For 10 crystals of space group C2, the table shows the mean nearest-neighbour distance and formation energy. These were obtained from MACE-MPA-0 calculations in MACE 0.3.16. The mean atomic mass depends only on the formula, not on the calculations.

| crystal | mean nearest-neighbour distance (Å) | mean atomic mass (u) | formation energy (eV/atom) |
|---|---|---|---|
| In3AgAu | 2.881 | 130 | -0.0755 |
| SiGe5Sn2Pb2 | 2.557 | 104 | 0.1374 |
| Al2In4Sb3As3 | 2.607 | 92 | -0.2097 |
| La3Y3Nb2O14 | 2.139 | 50 | -3.4353 |
| Ge3Se2O4 | 1.905 | 49 | -1.1448 |
| TiSn2O6 | 1.937 | 42 | -2.1728 |
| GeO2 | 1.763 | 35 | -1.7639 |
| HfSi3O8 | 1.656 | 33 | -3.0751 |
| SiS2 | 2.150 | 31 | -0.4984 |
| Li4TiCO6 | 1.673 | 15 | -2.3089 |

Most crystals with a larger mean nearest-neighbour distance also have a higher mean atomic mass. The rule is not strict. The tendency fails for SiS2 and Ge3Se2O4. Of the two, SiS2 has the larger mean nearest-neighbour distance, with 2.150 Å against 1.905 Å. But the mean atomic mass of SiS2 is lower: 31 u against 49 u. The mean nearest-neighbour distance ranges from 1.656 Å for HfSi3O8 to 2.881 Å for In3AgAu.